The table below lists the elastic constant C12 and density of 8 crystals of three elements, all calculated with r2SCAN in VASP.

\begin{tabular}{lrr}
\hline
crystal & C12 (GPa) & density (g/cm³) \\
\hline
CsPbCl3 (cubic perovskite) & 8 & 4.110 \\
Mg4SiGe (P4/mmm) & 25 & 2.579 \\
AlIn2P3 (I-4m2) & 32 & 4.061 \\
Ga2HgTe4 (I-42m) & 36 & 6.226 \\
BeSnP2 (I-42d) & 54 & 3.962 \\
KTaO2 (P6\_3/mmc) & 111 & 8.306 \\
TiCo2Sn (Heusler) & 128 & 8.498 \\
AlGaNi2 (Heusler) & 161 & 7.541 \\
\hline
\end{tabular}

The table spans density values from 2.579 g/cm³ for Mg4SiGe up to 8.498 g/cm³ for TiCo2Sn. A higher density mostly comes with a higher elastic constant C12 in this table, though not in every case. Exceptions exist. Take CsPbCl3: its density, 4.110 g/cm³, is higher than that of BeSnP2, 3.962 g/cm³. Yet its elastic constant C12, 8 GPa, is lower than that of BeSnP2, 54 GPa.